The ionisation energy, minimum direct gap and electron affinity of 8 sheets that contain sulfur are tabulated below. I obtained them from calculations with r2SCAN+rVV10, carried out in VASP 6.6.1. The crystal structures were relaxed beforehand with PBE+D3(BJ).

```
crystal                      form  ionisation energy (eV)  minimum direct gap (eV)  electron affinity (eV)
MoTeS                    2 layers                   5.139                     1.24                    4.09
Ga2SeS                   4 layers                   5.626                     1.92                    3.78
MoS2       turned 180°, S over Mo                   5.629                     1.87                    4.30
WS2            parallel, S over S                   5.698                     2.05                    3.92
InS           parallel, S over In                   6.368                     1.85                    4.55
ZrSnSe2S2            single layer                   6.477                     1.06                    6.26
HfS2                     3 layers                   6.650                     2.27                    5.23
ZrS2                 single layer                   6.728                     2.01                    5.32
```

The electron affinity ranges from 3.78 eV for Ga2SeS to 6.26 eV for ZrSnSe2S2. The data show a positive link between electron affinity and ionisation energy, although some crystals may not follow it. Not every crystal fits. Compared with Ga2SeS, MoTeS has a larger electron affinity (4.09 eV versus 3.78 eV) but a lower ionisation energy (5.139 eV versus 5.626 eV).